Results for crystals of two elements: volume per atom, basal-plane Drude plasma energy and basal-plane product of resistivity and mean free path

The volume per atom, basal-plane Drude plasma energy and basal-plane product of resistivity and mean free path reported here for 11 crystals of two elements are calculated values. They were obtained with VASP 6.6.1, using PBEsol. The column for the mean atomic mass contains no calculated results, since this quantity is determined by the formula.

| crystal | structure | volume per atom (Å³) | basal-plane Drude plasma energy (eV) | basal-plane product of resistivity and mean free path (×10⁻¹⁶ Ω m²) | mean atomic mass (u) |
|---|---|---|---|---|---|
| PdPt2 | P-3m1 | 14.818 | 8.0 | 3.993 | 166 |
| Pd3Pt | I4/mmm | 14.616 | 6.9 | 4.224 | 129 |
| AgSb | WC type | 22.084 | 9.0 | 7.956 | 115 |
| InPb | R-3m | 28.067 | 8.4 | 8.897 | 161 |
| In2Tl | P6/mmm | 27.062 | 8.2 | 9.024 | 145 |
| TaAl2 | I4/mmm | 16.367 | 5.9 | 9.305 | 78 |
| VPd3 | I4/mmm | 14.006 | 4.3 | 10.158 | 93 |
| Nb3In | P4/mmm | 18.305 | 4.3 | 13.065 | 98 |
| Ti2Al | P6_3/mmc | 16.067 | 3.0 | 13.541 | 41 |
| Zr2Ga | I4/mcm | 19.729 | 3.5 | 14.530 | 84 |
| MgCd5 | P-62m | 20.650 | 5.9 | 16.578 | 98 |

In general, a higher basal-plane Drude plasma energy is accompanied by a smaller basal-plane product of resistivity and mean free path. This trend is not followed by AgSb and PdPt2. For AgSb, the basal-plane Drude plasma energy is 9.0 eV and the basal-plane product of resistivity and mean free path is 7.956 ×10⁻¹⁶ Ω m², while for PdPt2 they are 8.0 eV and 3.993 ×10⁻¹⁶ Ω m². Thus the basal-plane Drude plasma energy of AgSb is higher, but its basal-plane product of resistivity and mean free path is larger. InPb and Pd3Pt constitute a further exception. The basal-plane Drude plasma energy of InPb (8.4 eV) is higher than that of Pd3Pt (6.9 eV), but its basal-plane product of resistivity and mean free path (8.897 ×10⁻¹⁶ Ω m²) is larger than that of Pd3Pt (4.224 ×10⁻¹⁶ Ω m²). When the crystals are divided according to whether they contain palladium, the mean basal-plane product of resistivity and mean free path is 6.125 ×10⁻¹⁶ Ω m² for the 3 that do and 11.612 ×10⁻¹⁶ Ω m² for those that do not.